The 13 point defects in crystals that contain nitrogen in the following table are characterised by their gap between filled and empty levels and maximum atomic spin moment, each value being the result of a calculation with SCAN in VASP. Before these calculations were made, the structures had been relaxed with a different method, PBE.

```
crystal	crystal structure	defect	gap between filled and empty levels (eV)	max. spin moment of an atom (μB)
Al3InN4	P-43m	N vacancy, cell of 31 atoms	0.00	0.06
Si3Ge3N8	C2	B-doped, cell of 28 atoms	0.00	0.09
LiYNCl	R3m	H interstitial, cell of 29 atoms	0.62	0.17
AlN	P6_3/mmc	N interstitial, cell of 49 atoms	1.03	0.29
Si2GeN4	Cc	N-on-Ge antisite, cell of 28 atoms	0.68	0.33
Si2N2O	Cmc2_1	Ge-doped, cell of 40 atoms	1.35	0.36
MgSiN2	P3m1	C-doped, cell of 36 atoms	0.00	0.36
Ge3N4	I-43d	N interstitial, cell of 29 atoms	0.74	0.37
YScAlN3	Pm	Al vacancy (6-fold site), cell of 23 atoms	0.00	0.44
Si3N4	I-43d	Si vacancy, cell of 27 atoms	0.48	0.52
V3Bi3N8	Pm	V interstitial, cell of 29 atoms	0.00	0.52
InAlN2	P3m1	In vacancy (site 3 of 3), cell of 35 atoms	0.00	0.55
HfGeSn2N4	Cm	V-doped, cell of 32 atoms	0.21	0.87
```

No clear connection between the gap between filled and empty levels and the maximum atomic spin moment can be made out in this table.